### Results for films with (110) faces: surface energy, work function and mean nearest-neighbour distance

The 7 films with (110) faces in the table below were calculated with PBE in Quantum ESPRESSO 7.5, and for each we give the surface energy, work function and mean nearest-neighbour distance.

\begin{tabular}{lrrrrr}
\hline
crystal & crystal structure & film & surface energy (J/m²) & work function (eV) & mean nearest-neighbour distance (Å) \\
\hline
TaW(110) & CsCl type & 9.2 Å & 2.9 & 4.8 & 2.755 \\
TiAlNiRu(110) & P4mm & 4.3 Å & 1.9 & 4.5 & 2.466 \\
GaCo(110) & CsCl type & 16.3 Å & 1.4 & 4.8 & 2.461 \\
NiPdSi(110) & half-Heusler & 7.8 Å & 1.3 & 4.8 & 2.352 \\
Sn(110) & I4\_1/amd & 6.3 Å & 0.6 & 4.0 & 3.023 \\
CoTe2(110) & Pa-3 & 4.4 Å & 0.6 & 4.6 & 2.466 \\
PbBi(110) & P4/mmm & 12.5 Å & 0.3 & 3.9 & 3.433 \\
\hline
\end{tabular}

As a rule, though not a strict one, the mean nearest-neighbour distance decreases as the work function increases. The trend does not hold for TaW(110) and TiAlNiRu(110). Although the work function of TaW(110) is larger (4.8 eV versus 4.5 eV), its mean nearest-neighbour distance (2.755 Å) is larger than that of TiAlNiRu(110) (2.466 Å). PbBi(110) has the largest mean nearest-neighbour distance in the table, at 3.433 Å, and NiPdSi(110) has the smallest mean nearest-neighbour distance, at 2.352 Å.